Volumes per atom across a set of crystals that contain hafnium

We take 10 crystals that contain hafnium and compare their volumes per atom, calculated with PBE+D3(BJ) using VASP 6.6.1. The mean atomic mass is not a calculated result. It follows directly from the formula.

<table>
<tr><th>crystal</th><th>structure</th><th>volume per atom (Å³)</th><th>mean atomic mass (u)</th></tr>
<tr><td>HfTiTeSe2S</td><td>P3m1</td><td>23.057</td><td>90.66</td></tr>
<tr><td>Hf3TiTe8</td><td>P2/m</td><td>27.663</td><td>133.68</td></tr>
<tr><td>HfTiN2Cl2</td><td>Pmm2</td><td>17.838</td><td>54.21</td></tr>
<tr><td>ZrHfTiSnS8</td><td>P2/m</td><td>21.040</td><td>57.73</td></tr>
<tr><td>Hf3Se2S4</td><td>Cm</td><td>22.464</td><td>91.29</td></tr>
<tr><td>HfNbSn2Te8</td><td>Cm</td><td>29.447</td><td>127.47</td></tr>
<tr><td>HfSnTe2S2</td><td>P3m1</td><td>26.325</td><td>102.75</td></tr>
<tr><td>HfWSi2O8</td><td>C2/m</td><td>12.213</td><td>45.54</td></tr>
<tr><td>Hf3Te2SeS3</td><td>C2/m</td><td>24.305</td><td>107.31</td></tr>
<tr><td>ZrHfNbSe6</td><td>P3m1</td><td>22.962</td><td>92.94</td></tr>
</table>

The volume per atom spans from HfWSi2O8, at 12.213 Å³, to HfNbSn2Te8, at 29.447 Å³. Crystals with a larger volume per atom tend to have a higher mean atomic mass as well, though not in every case.

Take HfTiTeSe2S and Hf3Se2S4: the volume per atom is larger for HfTiTeSe2S (23.057 Å³ against 22.464 Å³), but the mean atomic mass is lower (90.66 u against 91.29 u). Split the table: the 5 crystals that contain tellurium average 26.159 Å³ in volume per atom, the remaining ones 19.303 Å³.